This table gives calculated band gaps for 16 crystals that contain boron. The method is HSEsol, and the calculations were done in VASP 6.6.1. Before these calculations, the structures had been relaxed with PBEsol. No calculation lies behind the mean atomic mass. It follows directly from the formula.

| crystal | structure | mean atomic mass (u) | band gap (eV) |
|---|---|---|---|
| LaSc3B4O12 | R32 | 25.45 | 6.401 |
| ScBO3 | R-3c | 20.75 | 6.329 |
| GaBN2 | P3m1 | 27.14 | 4.733 |
| AlBN2 | R3m | 16.45 | 4.288 |
| Sc2GaBN4 | Pm | 28.31 | 3.028 |
| SnBN2Cl | I-4m2 | 38.60 | 2.083 |
| InBN2 | P3m1 | 38.41 | 1.886 |
| B4C3 | R-3m | 11.32 | 1.835 |
| GaIn2BN4 | Pm | 45.78 | 1.789 |
| AlBSbP | P3m1 | 47.63 | 1.232 |
| BSb | zinc blende | 66.28 | 1.219 |
| GaInBP3 | P3m1 | 48.05 | 0.898 |
| InBSbP | P3m1 | 69.59 | 0.783 |
| In5BN6 | P3m1 | 55.75 | 0.767 |
| InBPN | P3m1 | 42.65 | 0.652 |
| InB3As4 | P-43m | 55.87 | 0.471 |

LaSc3B4O12 has the largest band gap in the table, 6.401 eV. The smallest band gap belongs to InB3As4, at 0.471 eV. Where the mean atomic mass is higher, the band gap is mostly smaller. Not every crystal fits. GaBN2 has the higher mean atomic mass (27.14 u, against 11.32 u for B4C3) but the larger band gap (4.733 eV, against 1.835 eV). Taken as a group, the 3 crystals that contain scandium have a mean band gap of 5.253 eV. The remaining crystals have a mean of 1.741 eV.